**Table of effective electron masses for crystals that contain tellurium**

This table reports the effective electron masses of 11 crystals that contain tellurium, calculated with PW91 using GPAW 26.7.0. Structural relaxation had been carried out separately with PBEsol, prior to the calculations reported here. The mean atomic mass is not a calculated result but follows directly from the chemical formula.

```
crystal,structure,electron mass (mₑ),mean atomic mass (u)
Li4TeO5,P-1,0.675,23.54
Mg4TeS3,P3m1,0.235,40.12
Mg4TeSeS2,Pm,0.227,45.99
SnTe2O6,P2_1/c,1.435,52.21
PbTe2O6,P2_1/c,2.750,62.04
Mg2Zn2TeSe3,R3m,0.117,67.99
Al2CdTe2Se2,C2,0.192,82.79
MgCd7Te2Se2S4,Pm,0.102,84.53
Ca3PbTe4,Pm-3m,0.133,104.73
ZnCd2Te3,Imm2,0.069,112.17
CaPb3Te4,Pm-3m,0.135,146.51
```

Across the table, the effective electron mass ranges from 0.069 mₑ for ZnCd2Te3 to 2.750 mₑ for PbTe2O6. Moving to entries with a larger effective electron mass, one usually finds that the mean atomic mass is lower. One deviation concerns PbTe2O6 and Mg4TeS3, where the effective electron mass is larger for PbTe2O6 (2.750 mₑ, compared with 0.235 mₑ for Mg4TeS3) but the mean atomic mass of PbTe2O6 (62.04 u) is higher than that of Mg4TeS3 (40.12 u). The 3 crystals that contain oxygen have a mean effective electron mass of 1.620 mₑ, compared with 0.151 mₑ for the rest.

It should be kept in mind that such calculations do not tell whether every one of these crystals can be made. Several exist only on paper.